Calculations with PW91 in GPAW 26.7.0 give the density, minimum optical phonon frequency, maximum zone-centre phonon frequency without LO shift and volume per atom of the 10 crystals of two elements shown in the table.

| crystal | structure | density (g/cm³) | min. optical phonon at Γ (cm⁻¹) | max. phonon at Γ, no LO shift (cm⁻¹) | volume per atom (Å³) |
|---|---|---|---|---|---|
| K3Ba | Fm-3m | 1.5 | 55.6 | 79.06 | 70.474 |
| MgF2 | fluorite | 3.3 | 233.0 | 386.84 | 10.334 |
| BN | wurtzite | 3.5 | 471.5 | 1115.79 | 5.948 |
| VF2 | rutile | 3.9 | 14.6 | 453.66 | 12.734 |
| CoF2 | rutile | 4.5 | 104.2 | 464.79 | 11.954 |
| Mg2Bi | antifluorite | 4.7 | 139.7 | 150.13 | 30.161 |
| BaF2 | fluorite | 4.8 | 170.9 | 236.24 | 20.379 |
| GaAs | wurtzite | 5.0 | 55.1 | 258.42 | 23.902 |
| HgF2 | fluorite | 8.9 | 175.4 | 231.07 | 14.904 |
| NbBi | I4_1md | 10.8 | 83.1 | 198.97 | 23.236 |

K3Ba has the lowest density (1.5 g/cm³), and NbBi the highest (10.8 g/cm³). The density of these crystals shows no clear dependence on their volume per atom. In g/cm³, density equals 1.6605 times the mean atomic mass in u divided by the volume per atom in Å³.